### Results for iridium vacancies: defect formation energy and density of states near the Fermi level

In the table that follows, 6 iridium vacancies are listed together with their defect formation energy and density of states near the Fermi level. These values were not measured but calculated, with PBE in SIESTA 5.4.2.

```
crystal    crystal structure                                                                              defect  defect formation energy (eV)  DOS within 0.4 eV of the Fermi level (states/eV per atom)
TiIrO4                  Pmmm                                          Ir vacancy (site 2 of 2), cell of 23 atoms                         3.652                                                       0.44
LiAl2Ir              Heusler                                                        Ir vacancy, cell of 31 atoms                         3.327                                                       0.36
TiIr3O8                 P2/m                                          Ir vacancy (site 1 of 2), cell of 23 atoms                         2.711                                                       0.47
Li2IrOsO6                R-3                                                        Ir vacancy, cell of 39 atoms                         1.508                                                       0.45
AlIr                    P3m1  Ir vacancy (site 1 of 4), −3% biaxial strain in the (0001) plane, cell of 31 atoms                         1.458                                                       0.53
Ir2RuWO8                Pmmm                                          Ir vacancy (site 2 of 2), cell of 23 atoms                         0.932                                                       0.55
```

As a tendency, the density of states near the Fermi level decreased across the table as the defect formation energy increased. An exception was found in the Ir vacancy in TiIrO4 and the Ir vacancy in LiAl2Ir. Although the defect formation energy was higher for the Ir vacancy in TiIrO4 (3.652 eV) than for the Ir vacancy in LiAl2Ir (3.327 eV), the density of states near the Fermi level of the Ir vacancy in TiIrO4 was higher: 0.44 states/eV per atom against 0.36 states/eV per atom. Among the crystals of the table, the Ir vacancy in Ir2RuWO8 had the highest density of states near the Fermi level, at 0.55 states/eV per atom, and the Ir vacancy in LiAl2Ir the lowest, at 0.36 states/eV per atom. All defects were treated as neutral. Their energies were given for atoms exchanged with the pure elements.